# A comparison of density of states near the Fermi level and maximum atomic spin moment across point defects in crystals that contain nickel

For this report I calculated the density of states near the Fermi level and maximum atomic spin moment of 9 point defects in crystals that contain nickel, using PBE in FLEUR MaX-R8.1, and the results are gathered in the table below. The crystal structures had already been relaxed with PBEsol before these calculations were done.

```
crystal	crystal structure	defect	DOS within 0.4 eV of the Fermi level (states/eV per atom)	max. spin moment of an atom (μB)
CoNiPt	P4/nmm	25% Pd	1.225	1.825
FeNi2Pt	Cmmm	25% Pd	0.988	3.009
Fe5Ni4Pt	P4/mmm	20% Mn	0.880	3.035
Fe3Co4Ni5	Pm	20% Au	0.816	2.778
NiS	NiAs type	16.7% Cr	0.725	2.324
MnFe2Ni9	P4/mmm	11.1% Au	0.725	3.507
Al3CoNi	R3m	25% Zn	0.712	1.187
MnNi3	Cu3Au type	16.7% Al	0.628	3.216
MnAl4Ni3	P4/mmm	25% Ge	0.485	2.033
```

No clear trend links the density of states near the Fermi level to the maximum atomic spin moment in this set of results. The maximum atomic spin moment ranges from 1.187 μB for Al3CoNi with 25% Zn up to 3.507 μB for MnFe2Ni9 with 11.1% Au. Taking the 4 crystals that contain iron on their own gives a mean maximum atomic spin moment of 3.082 μB, while the rest of the table averages 2.117 μB.